Crystals of space group Fm-3m: longitudinal speed of sound and maximum zone-centre phonon frequency without LO shift

For 6 crystals of space group Fm-3m, the longitudinal speed of sound and maximum zone-centre phonon frequency without LO shift were calculated with GFN1-xTB, using tblite, and the results are collected in the following table.

```
crystal  longitudinal speed of sound (km/s)  max. phonon at Γ, no LO shift (cm⁻¹)
Pt7Sn                                 3.473                                176.85
Rh7Sn                                 5.307                                247.54
Ir7Sb                                 4.265                                220.70
Rh7W                                  5.183                                219.68
TiRh7                                 5.335                                226.56
AlPd7                                 4.027                                212.27
```

The table shows a broad tendency for the longitudinal speed of sound to follow the maximum zone-centre phonon frequency without LO shift: where the maximum zone-centre phonon frequency without LO shift is higher, the longitudinal speed of sound is usually higher too. Rh7Sn departs from this tendency. Its maximum zone-centre phonon frequency without LO shift is higher than that of TiRh7 (247.54 cm⁻¹ against 226.56 cm⁻¹), yet its longitudinal speed of sound is lower (5.307 km/s against 5.335 km/s). Rh7Sn stands at the upper end of the range, with a maximum zone-centre phonon frequency without LO shift of 247.54 cm⁻¹, and Pt7Sn at the lower end, with 176.85 cm⁻¹. For Ir7Sb and Rh7W the maximum zone-centre phonon frequency without LO shift is practically the same (220.70 cm⁻¹ and 219.68 cm⁻¹), whereas the longitudinal speed of sound is not (4.265 km/s and 5.183 km/s).